**Crystals of space group P6_3/mmc: calculated band gaps**

The table lists the band gaps of 9 crystals of space group P6_3/mmc, as calculated at the B3LYP level with VASP 6.6.1. Prior to these calculations, the structures were relaxed with PBE. Unlike the other quantities, the mean atomic mass follows from the composition alone and was not obtained from the calculations.

| crystal | band gap (eV) | mean atomic mass (u) |
|---|---|---|
| RuGe | 0.000 | 86.8 |
| NaAuTe | 0.584 | 115.9 |
| ScN | 1.928 | 29.5 |
| YN | 2.190 | 51.5 |
| GaN | 2.761 | 41.9 |
| ScBiO3 | 3.279 | 60.4 |
| SrTiO3 | 3.540 | 36.7 |
| ScInO3 | 3.724 | 41.6 |
| AlN | 5.177 | 20.5 |

A tendency is observed for the band gap to be smaller where the mean atomic mass is higher. Not every pair fits. For ScBiO3 the mean atomic mass is 60.4 u and the band gap is 3.279 eV. For ScN they are 29.5 u and 1.928 eV. The band gap of ScBiO3 is larger, although its mean atomic mass is higher. When the crystals are divided according to whether they contain oxygen, mean band gaps of 3.514 eV (for the 3 that do) and 2.107 eV (for the others) are found.